### Crystals of space group Fm-3m: formation energy, net spin moment per atom, density and mean nearest-neighbour distance

Calculated values of formation energy, net spin moment per atom, density and mean nearest-neighbour distance are given below for 11 crystals of space group Fm-3m. All were obtained with PBE using GPAW 26.7.0.

| crystal | formation energy (eV/atom) | net moment per atom (μB) | density (g/cm³) | mean nearest-neighbour distance (Å) |
|---|---|---|---|---|
| Ba2ZnReO6 | −2.126 | 0.10 | 7.5 | 2.1522 |
| Sr2OsGeO6 | −1.866 | 0.20 | 7.3 | 2.0938 |
| Fe3W | 0.040 | 1.42 | 11.6 | 2.5371 |
| VCrCl2F6 | −1.702 | 0.30 | 3.7 | 2.1321 |
| La2TiFeO6 | −2.768 | 0.40 | 6.4 | 2.1231 |
| HfMnF6 | −3.235 | 0.62 | 4.0 | 2.0354 |
| K2ReI6 | −0.764 | 0.33 | 4.5 | 3.0402 |
| HfNiF6 | −2.980 | 0.25 | 4.4 | 2.0166 |
| FeMo3 | 0.134 | 0.51 | 9.6 | 2.6781 |
| TaFe3 | −0.113 | 1.27 | 11.2 | 2.5599 |
| FeW3 | 0.158 | 0.47 | 16.7 | 2.6954 |

- Where the formation energy is higher, the mean nearest-neighbour distance is, as a rule, larger too.
- This tendency is not followed by Fe3W and K2ReI6. Although Fe3W has the higher formation energy (0.040 eV/atom against −0.764 eV/atom), its mean nearest-neighbour distance is smaller (2.5371 Å against 3.0402 Å).
- The mean nearest-neighbour distance ranges from 2.0166 Å for HfNiF6 to 3.0402 Å for K2ReI6.